### Surface energy, minimum direct gap, ionisation energy and electron affinity computed for a set of films with (110) faces

This table collects calculated surface energy, minimum direct gap, ionisation energy and electron affinity for 10 films with (110) faces, obtained with PBEsol in Quantum ESPRESSO.

```
crystal,crystal structure,film,surface energy (J/m²),minimum direct gap (eV),ionisation energy (eV),electron affinity (eV)
GeO2(110),C222_1,13.2 Å,1.3,0.7,7.01,6.32
BN(110),zinc blende,8.9 Å,3.2,2.6,6.70,4.47
ZrTiO4(110),C2/m,10.9 Å,0.7,3.2,7.25,4.04
Al2AsP(110),Pmn2_1,13.6 Å,0.8,1.6,5.50,4.00
Ba2LiReO6(110),Fm-3m,8.6 Å,0.7,1.7,5.65,3.99
GaSb(110),zinc blende,4.3 Å,0.5,1.2,4.83,3.92
NaAgCl2(110),P4/mmm,8.3 Å,0.2,2.8,5.05,3.69
InAlN2(110),P4/mmm,4.4 Å,0.9,1.6,3.87,3.65
CaH2(110),fluorite,11.4 Å,0.6,0.5,2.87,2.34
K2SiF6(110),Fm-3m,8.6 Å,0.2,6.9,8.33,1.48
```

Crystals with a larger electron affinity tend to have a higher surface energy. An exception appears when ZrTiO4(110) is compared with InAlN2(110). With an electron affinity of 4.04 eV against 3.65 eV, ZrTiO4(110) has the larger electron affinity, while its surface energy (0.7 J/m²) is lower than that of InAlN2(110) (0.9 J/m²). NaAgCl2(110) and CaH2(110) also depart from the tendency. Although NaAgCl2(110) has the larger electron affinity of the two (3.69 eV against 2.34 eV), its surface energy of 0.2 J/m² is lower than the 0.6 J/m² found for CaH2(110).